Maximum shift of a host atom and defect formation energy of phosphorus interstitials

The table lists the maximum shift of a host atom and defect formation energy of 8 phosphorus interstitials, calculated with PBEsol in VASP 6.6.1.

```
crystal	crystal structure	defect	max. shift of a host atom (Å)	defect formation energy (eV)
MoP	WC type	P interstitial, cell of 37 atoms	0.3	6.4
TaNb3P4	Cm	P interstitial, cell of 25 atoms	0.3	3.4
Al3AsP2	P3m1	P interstitial, −1.2% biaxial strain in the (0001) plane, cell of 25 atoms	0.8	3.2
NiSi3P4	I-42m	P interstitial, cell of 33 atoms	1.0	2.5
NiP3	Im-3	P interstitial, cell of 33 atoms	0.1	2.3
AlIn6As6P	Cm	P interstitial, cell of 29 atoms	0.9	2.1
Ga4Sb3P	Amm2	P interstitial, cell of 33 atoms	1.3	1.5
Al2Ga2Sb3P	Amm2	P interstitial, cell of 33 atoms	1.5	1.5
```

- The maximum shift of a host atom is largest for the P interstitial in Al2Ga2Sb3P (1.5 Å) and smallest for the P interstitial in NiP3 (0.1 Å).
- Where the maximum shift of a host atom is larger, the defect formation energy is mostly lower.
- Compare the P interstitial in Al3AsP2 and the P interstitial in NiP3: the maximum shift of a host atom is 0.8 Å for the P interstitial in Al3AsP2 and 0.1 Å for the P interstitial in NiP3, while the defect formation energy is 3.2 eV and 2.3 eV. So the crystal with the larger maximum shift of a host atom here has the higher defect formation energy.
- Splitting the table gives a mean maximum shift of a host atom of 1.1 Å for the 3 crystals that contain aluminium and 0.6 Å for all others.

The defects are in the neutral charge state, and their energies are given for exchange of atoms with the pure elements.